Using UPET with PET-OMat-S, the mean nearest-neighbour distance and density were calculated for 8 crystals of space group R-3c, and the results are collected in the table below. The mean atomic mass is included for comparison. It is found from the formula rather than from the calculations.

| crystal | mean atomic mass (u) | mean nearest-neighbour distance (Å) | density (g/cm³) |
|---|---|---|---|
| AlF3 | 20.99 | 1.8225 | 3.01 |
| GaF3 | 31.68 | 1.9232 | 4.22 |
| ScF3 | 25.49 | 2.0344 | 2.52 |
| InF3 | 42.95 | 2.1057 | 4.41 |
| VAl5 | 30.98 | 2.7154 | 3.34 |
| Al5Ru | 39.33 | 2.7258 | 4.34 |
| Al5Cu | 33.08 | 2.7679 | 3.51 |
| Ba6In5N | 117.67 | 2.9427 | 5.26 |

As a rough trend, the density is higher for crystals whose mean atomic mass is higher. An exception is ScF3: its mean atomic mass is higher than that of AlF3 (25.49 u against 20.99 u), yet its density is lower (2.52 g/cm³ against 3.01 g/cm³).

ScF3 is less dense than AlF3 even though its atoms are heavier on average. This follows from the extra room its atoms take up, 16.8 Å³ per atom against 11.6 Å³, since density is mean atomic mass over volume per atom. For AlF3 3.01 g/cm³, GaF3 4.22 g/cm³, InF3 4.41 g/cm³, where only one element is replaced by the next one down its group, the density goes up with each step. The highest density is found for Ba6In5N and the lowest for ScF3, with values of 5.26 g/cm³ and 2.52 g/cm³.